# A look at maximum atomic spin moment and maximum gap near the Fermi level in point defects in crystals that contain zinc

For 6 point defects in crystals that contain zinc, we calculated the maximum atomic spin moment and maximum gap near the Fermi level. The calculations used HSE06 and were carried out in VASP. The geometries used here were relaxed in advance with r2SCAN.

| crystal | crystal structure | defect | max. spin moment of an atom (μB) | max. gap near the Fermi level (eV) |
|---|---|---|---|---|
| ZnAl2O4 | spinel | Se-doped, cell of 56 atoms | 0.4 | 2.8 |
| MgZn2O3 | P3m1 | N-doped, cell of 24 atoms | 0.6 | 1.8 |
| MgZn5O6 | C222 | Zn vacancy (site 3 of 3), cell of 23 atoms | 0.4 | 1.5 |
| ZnS | P6_3mc | 4.17% Pt | 1.0 | 1.3 |
| Cu2ZnSnS4 | I-42m | Fe-doped, cell of 32 atoms | 3.8 | 1.1 |
| Zn2CdO3 | Cm | 25% Mn | 4.5 | 0.4 |

The maximum gap near the Fermi level and the maximum atomic spin moment mostly pull in opposite directions. A larger maximum gap near the Fermi level usually comes with a smaller maximum atomic spin moment. N-doped MgZn2O3 and the Zn vacancy in MgZn5O6 break the pattern. The maximum gap near the Fermi level of N-doped MgZn2O3, 1.8 eV, is larger than the 1.5 eV of the Zn vacancy in MgZn5O6. Even so, its maximum atomic spin moment is larger: 0.6 μB against 0.4 μB. Of all the crystals here, Se-doped ZnAl2O4 has the largest maximum gap near the Fermi level, at 2.8 eV. Zn2CdO3 with 25% Mn has the smallest, at 0.4 eV.